**Films with (010) faces: calculated mean nearest-neighbour distance, minimum direct gap and ionisation energy**

We calculated the mean nearest-neighbour distance, minimum direct gap and ionisation energy of 12 films with (010) faces with PBEsol in VASP 6.6.1. The results are collected in the table below.

```
crystal         crystal structure                   film  mean nearest-neighbour distance (Å)  minimum direct gap (eV)  ionisation energy (eV)
RbHfAgTe3(010)             P2_1/m                  8.3 Å                                2.857                     1.25                     4.6
Al2GaSb3(010)                  Cm                 13.0 Å                                2.649                     0.90                     4.7
BaSrI2F2(010)              P2_1/m                  4.6 Å                                2.628                     4.54                     6.3
CdBiS2Br(010)                C2/m                  8.0 Å                                2.602                     1.95                     6.2
Ga3As2P(010)                 Imm2                  5.9 Å                                2.392                     0.78                     5.2
AlInBSb3(010)                  Cm                  4.2 Å                                2.384                     1.15                     4.9
Ga2InP3(010)                 Imm2                 11.8 Å                                2.368                     1.43                     5.3
AlGaInP3(010)                  Cm                  7.9 Å                                2.367                     1.47                     5.5
AlGaS3(010)                    Cc                  6.4 Å                                2.234                     2.17                     6.0
Ga3AsPN(010)                   Cm                  3.7 Å                                2.021                     2.20                     5.6
MgSnO2(010)                P2_1/m                  3.5 Å                                2.003                     1.76                     4.8
PbCO3(010)                      –  8 Å, O at the surface                                1.520                     3.54                     6.9
```

The largest minimum direct gap in the table belongs to BaSrI2F2(010) (4.54 eV), and the smallest to Ga3As2P(010) (0.78 eV). As a rule of thumb for this table, the higher the ionisation energy, the larger the minimum direct gap. Not every pair of crystals follows it. The tendency does not hold for Ga3As2P(010) and RbHfAgTe3(010). For Ga3As2P(010), the ionisation energy is 5.2 eV and the minimum direct gap is 0.78 eV. For RbHfAgTe3(010), they are 4.6 eV and 1.25 eV. So Ga3As2P(010) has the higher ionisation energy but the smaller minimum direct gap.